Minimum direct gaps of crystals that contain arsenic

For 20 crystals that contain arsenic, the table gives the minimum direct gaps as obtained from HSE06 calculations carried out with VASP. The atomic positions and cell shapes had already been relaxed with r2SCAN before the present calculations. Unlike the other columns, the mean atomic mass needs no calculation. It is fixed by the formula alone.

```
crystal,minimum direct gap (eV),mean atomic mass (u)
In3SbAsP (Pm),0.16,95.35
AlGaBiAs (I2_12_12_1),0.55,95.15
In3As2P (Imm2),0.69,87.55
In3As2P (I-4m2),0.69,87.55
In8As5P3 (P2),0.73,86.63
Zn2Sn2SbAsP2 (P1),0.87,78.35
CaInAsSe (R3m),1.04,77.20
FeAsSe (P2_1/c),1.30,69.91
Al8Sb6AsP (Amm2),1.41,65.77
Ga2InAsP2 (I-4m2),1.61,65.19
Ag3AsO3 (R3c),3.18,63.79
GaAlAs2 (P-4m2),1.94,61.64
Al2Ga5As4P3 (R3m),1.98,56.80
Al2In2AsP3 (R3m),1.68,56.43
Ga4AsP3 (P3m1),1.82,55.84
Ga4AsP3 (P-43m),1.95,55.84
Al5SbAs3P (Cm),1.85,51.24
Al4GaAsP4 (R3m),2.74,37.65
NaLi2As (Heusler),2.48,27.95
B4AsP3 (Amm2),1.98,26.39
```

As a rule, though not always, a crystal with a larger minimum direct gap has a lower mean atomic mass. The trend does not hold for Ag3AsO3 and Al5SbAs3P. With 3.18 eV, Ag3AsO3 has the larger minimum direct gap (against 1.85 eV for Al5SbAs3P), but its mean atomic mass is higher: 63.79 u against 51.24 u. Among the entries, 7 crystals contain indium. Their minimum direct gap averages 0.94 eV, while the others average 1.85 eV. With 1.95 eV and 1.98 eV, Ga4AsP3 (P-43m) and B4AsP3 are close in minimum direct gap, yet their mean atomic mass is 55.84 u and 26.39 u respectively.